# Results for films with (100) faces: band gap and electron affinity

This table holds band gap and electron affinity of 12 films with (100) faces, each computed with PBEsol using Quantum ESPRESSO 7.5.

```
crystal          crystal structure                    film  band gap (eV)  electron affinity (eV)
Al2GaP3(100)                 I-4m2                   5.8 Å            0.4                     5.2
Al5As4P(100)                  Imm2                   6.0 Å            0.2                     5.2
ZnTl2GeSe4(100)              I-42m                   4.0 Å            0.9                     4.6
In2SeS(100)                 Pmn2_1                   8.1 Å            0.9                     4.5
Sr2ScVO6(100)                 I4/m                  11.1 Å            1.7                     4.4
AlGa4As5(100)                  I-4                  13.5 Å            0.8                     4.1
Pb3Se2S(100)                  Immm                   8.5 Å            1.1                     3.6
PbBrF(100)                  P4/nmm                  10.4 Å            2.8                     3.3
MgSiO3(100)                   C2/m                  18.5 Å            4.5                     3.3
SrZnNF(100)                 P4/nmm                   5.5 Å            0.8                     2.8
RbAuS(100)                    Cmcm                   6.6 Å            2.0                     2.5
KNa2H3S3(100)                    –  11 Å, K at the surface            2.9                     1.1
```

- As a rule, though not without exceptions, a crystal with a larger band gap has a smaller electron affinity.
- Not every pair follows this. For Sr2ScVO6(100) the band gap is 1.7 eV, for SrZnNF(100) it is 0.8 eV, yet the electron affinity of Sr2ScVO6(100), at 4.4 eV, is larger than the 2.8 eV of SrZnNF(100).
- Likewise, MgSiO3(100) has a larger band gap than RbAuS(100) (4.5 eV against 2.0 eV) while its electron affinity (3.3 eV) is larger than that of RbAuS(100) (2.5 eV).
- The mean band gap is 0.5 eV among the 3 crystals that contain aluminium and 2.0 eV among the rest.